**Comparison of band gap on the k-point mesh and net spin moment per atom across crystals that contain oxygen**

The values of band gap on the k-point mesh and net spin moment per atom shown here for 10 crystals that contain oxygen come from r2SCAN calculations carried out in VASP. Before these calculations, all structures had been relaxed using PBE+U. Gaps under 0.1 eV are given as zero. The mean atomic mass is not a calculated result. It follows directly from the chemical formula.

```
crystal               gap on the k-point mesh (eV)  mean atomic mass (u)  net moment per atom (μB)
MnFeP2O8 (Pmc2_1)                              1.0                  25.1                     0.000
Mg4V6WO16 (I-43m)                              0.4                  31.2                     0.444
GaNi2PO6 (Cmcm)                                1.7                  31.4                     0.000
MnFe3Co2O8 (R-3m)                              0.0                  33.5                     0.906
MnCrCuO4 (Imma)                                0.1                  33.5                     0.857
LiCr2AgO4 (P6_3/mmc)                           1.8                  35.3                     0.750
NiAgGe2O6 (C2/c)                               0.0                  40.8                     0.000
LiLuCrO4 (P4/nmm)                              0.0                  42.6                     0.286
HfCr4Sn5O15 (Cm)                               0.0                  48.8                     0.400
Ba2Co2CuO5 (Immm)                              0.0                  53.6                     0.000
```

Mg4V6WO16 and GaNi2PO6 have almost the same mean atomic mass (31.2 u and 31.4 u), but their net spin moment per atom differs clearly: 0.444 μB against 0.000 μB. Set against each other, the mean atomic mass and the net spin moment per atom of these crystals show no clear connection.